## Mean nearest-neighbour distance and band gap for a set of films that contain oxygen: calculated values

For 12 films that contain oxygen, the mean nearest-neighbour distance and band gap were calculated with PBE using the unnamed code. The results are collected in the following table.

```
crystal	crystal structure	film	mean nearest-neighbour distance (Å)	band gap (eV)
Li2CrO3(010)	Cc	8.4 Å	1.827	0.15
CuScO2(11-20)	P6_3/mmc	4.9 Å	1.888	1.99
LiNbO3(10-11)	–	9 Å, O at the surface	1.889	3.68
Fe2TeO6(001)	P4_2/mnm	13.4 Å	1.900	0.00
MgZn2O3(11-20)	P3m1	4.9 Å	1.905	1.92
LuGaO3(11-20)	R3c	10.8 Å	1.950	2.61
IrO2(110)	rutile	9.6 Å	1.971	0.00
ZnSnO3(001)	C2/m	7.6 Å	1.972	1.70
HfO2(010)	P2_1/c	5.2 Å	1.977	1.92
Mg3Zn4Cd2O9(010)	–	15 Å, Cd at the surface	1.997	0.92
LiLaTiO4(100)	P4/nmm	9.4 Å	2.022	2.28
Sr2HfSnO6(100)	I4/m	5.8 Å	2.099	2.83
```

No crystal in the table exceeds the mean nearest-neighbour distance of Sr2HfSnO6(100), which is 2.099 Å, and none falls below that of Li2CrO3(010), which is 1.827 Å. The band gap and the mean nearest-neighbour distance do not appear to be related in any systematic way here.